The table lists maximum shift of a host atom, outward shift of the neighbours and gap between filled and empty levels for 8 point defects in crystals that contain sulfur, calculated with PBE+D3(BJ) in VASP.

```
crystal   crystal structure                                                                      defect  max. shift of a host atom (Å)  mean outward shift of neighbours (Å)  gap between filled and empty levels (eV)
Al4Se3S                P3m1                                                 S vacancy, cell of 31 atoms                          0.170                                 -0.17                                     0.706
Sb2S3                  C2/m                                   S vacancy (2-fold site), cell of 29 atoms                          0.151                                 -0.11                                     0.408
HfSeS                  P2/m                                          S-on-Se antisite, cell of 24 atoms                          0.024                                 -0.02                                     0.495
MoS2               P6_3/mmc         S vacancy, +2% biaxial strain in the (0001) plane, cell of 23 atoms                          0.045                                 -0.02                                     0.055
MoSeS                 P-6m2                                                 S vacancy, cell of 23 atoms                          0.045                                 -0.02                                     0.053
WMoTe2S2              P-6m2                                          Mo-on-W antisite, cell of 24 atoms                          0.008                                  0.00                                     0.000
MoTeS                  P3m1                                   S vacancy (site 1 of 4), cell of 35 atoms                          0.128                                  0.04                                     0.000
Ga4Te3S                P3m1  Te-on-S antisite, −2% biaxial strain in the (0001) plane, cell of 32 atoms                          0.130                                  0.13                                     0.353
```

Crystals with a larger outward shift of the neighbours tend to have a smaller gap between filled and empty levels. An exception: the Te-on-S antisite in Ga4Te3S has a larger outward shift of the neighbours than the S vacancy in MoSeS (0.13 Å against -0.02 Å), yet its gap between filled and empty levels is larger (0.353 eV against 0.053 eV). The 4 crystals that contain molybdenum have a mean gap between filled and empty levels of 0.027 eV, the others one of 0.490 eV.